Distance to the site's neighbours and maximum gap near the Fermi level of point defects in crystals that contain arsenic

For 10 point defects in crystals that contain arsenic, we calculated the distance to the site's neighbours and maximum gap near the Fermi level with LDA, using VASP. The results are collected in the following table.

| crystal | crystal structure | defect | mean distance to neighbours (Å) | max. gap near the Fermi level (eV) |
|---|---|---|---|---|
| LiAsO3 | R-3 | 12.5% Zn | 1.9908 | 3.27 |
| Ga3As2P | P3m1 | Si-doped, cell of 36 atoms | 2.3493 | 0.47 |
| GaAs | wurtzite | P-doped, cell of 36 atoms | 2.3603 | 0.58 |
| GaAlAs2 | R3m | P-doped, cell of 28 atoms | 2.3664 | 0.92 |
| Al3AsP2 | Imm2 | Ga-doped, cell of 30 atoms | 2.3736 | 1.31 |
| AlAs | wurtzite | P-doped, cell of 36 atoms | 2.3790 | 1.63 |
| Al3As2P | Imm2 | Ge-doped, cell of 30 atoms | 2.4282 | 1.05 |
| Al2AsP | R3m | S-doped, +1.5% biaxial strain in the (0001) plane, cell of 28 atoms | 2.4391 | 1.21 |
| Al2SbAs | R3m | Cd-doped, cell of 28 atoms | 2.6515 | 0.60 |
| Al4AsP3 | Amm2 | 6.25% Pb | 2.6596 | 0.89 |

If you sort the crystals by maximum gap near the Fermi level, the distance to the site's neighbours does not rise or fall in any clear pattern. Al4AsP3 with 6.25% Pb has the largest distance to the site's neighbours of all entries (2.6596 Å), while LiAsO3 with 12.5% Zn has the smallest (1.9908 Å).